The table lists the maximum zone-centre phonon frequency without LO shift and mean nearest-neighbour distance of 9 crystals of space group Imm2, calculated with r2SCAN in VASP.

```
crystal	max. phonon at Γ, no LO shift (cm⁻¹)	mean nearest-neighbour distance (Å)
KNO2	1357.77	1.6412
B3PN2	1012.12	1.6434
Al2GaB2As5	614.91	2.2888
GaIn2SbN2	539.50	2.1555
Si3Ge	499.25	2.3643
AlIn2P3	422.16	2.4279
In3SbAsP	288.67	2.6515
Mg3Te2Se	284.56	2.6529
TaNbAs2	265.45	2.6168
```

No crystal in the table exceeds the maximum zone-centre phonon frequency without LO shift of KNO2, 1357.77 cm⁻¹, and none falls below that of TaNbAs2, 265.45 cm⁻¹. For most crystals, the larger the mean nearest-neighbour distance, the lower the maximum zone-centre phonon frequency without LO shift. Compare Al2GaB2As5 and GaIn2SbN2. With 2.2888 Å, the mean nearest-neighbour distance of Al2GaB2As5 is larger than the 2.1555 Å of GaIn2SbN2, yet its maximum zone-centre phonon frequency without LO shift, 614.91 cm⁻¹, is higher than 539.50 cm⁻¹. The 3 crystals that contain nitrogen have a mean maximum zone-centre phonon frequency without LO shift of 969.80 cm⁻¹, the others one of 395.83 cm⁻¹.